## Gap between filled and empty levels, maximum atomic spin moment and distance to the site's neighbours for a set of point defects in crystals that contain niobium

Calculations with PBE in the unnamed code gave the gap between filled and empty levels, maximum atomic spin moment and distance to the site's neighbours of 7 point defects in crystals that contain niobium, which are collected in this table.

| crystal | crystal structure | defect | gap between filled and empty levels (eV) | max. spin moment of an atom (μB) | mean distance to neighbours (Å) |
|---|---|---|---|---|---|
| NaLiTaNbO6 | R3 | Co-doped, cell of 40 atoms | 0.41 | 2.0 | 2.214 |
| Na2TaNbO6 | R3 | N-doped, cell of 30 atoms | 0.00 | 0.5 | 2.027 |
| Nb2O5 | Pbam | N-doped, cell of 28 atoms | 0.61 | 0.5 | 1.883 |
| TaNbO5 | P2_1/m | P-doped, cell of 28 atoms | 0.78 | 0.4 | 2.370 |
| Lu2TaNbO8 | P2 | P-doped, cell of 24 atoms | 0.55 | 0.4 | 2.485 |
| Ca2NbBiO6 | Amm2 | W-doped, cell of 40 atoms | 0.40 | 0.2 | 1.833 |
| NbBiO4 | Pnna | Cl-doped, cell of 48 atoms | 0.08 | 0.2 | 2.570 |

The gap between filled and empty levels ranged from 0.00 eV for N-doped Na2TaNbO6 to 0.78 eV for P-doped TaNbO5. The maximum atomic spin moment and the gap between filled and empty levels appeared unrelated across the table.